# Log entry: change in volume per atom, distance to the site's neighbours and maximum gap near the Fermi level of sulfur-doped crystals

I calculated the change in volume per atom, distance to the site's neighbours and maximum gap near the Fermi level of 6 sulfur-doped crystals with PBE in Quantum ESPRESSO, and the table below lists the results.

| crystal | crystal structure | defect | change in volume (%) | mean distance to neighbours (Å) | max. gap near the Fermi level (eV) |
|---|---|---|---|---|---|
| AlIn5P6 | Pm | S-doped, cell of 24 atoms | 1.4 | 2.66 | 0.548 |
| AlGaInP3 | P3m1 | S-doped, cell of 24 atoms | 0.6 | 2.57 | 1.120 |
| SrMg2N2 | P-3m1 | S-doped, cell of 30 atoms | 4.2 | 2.51 | 1.631 |
| AlN | P6_3/mmc | S-doped, cell of 32 atoms | 5.3 | 2.30 | 1.894 |
| Ca3PbF8 | Cmmm | S-doped, cell of 24 atoms | 6.6 | 2.91 | 3.483 |
| LiHF2 | R-3m | S-doped, cell of 32 atoms | 7.9 | 1.45 | 4.774 |

Crystals with a larger change in volume per atom mostly have a larger maximum gap near the Fermi level as well, though not in every case. S-doped AlIn5P6 and S-doped AlGaInP3 do not fit the trend: change in volume per atom 1.4 % against 0.6 %, yet maximum gap near the Fermi level 0.548 eV against 1.120 eV, so the maximum gap near the Fermi level of S-doped AlIn5P6 is smaller.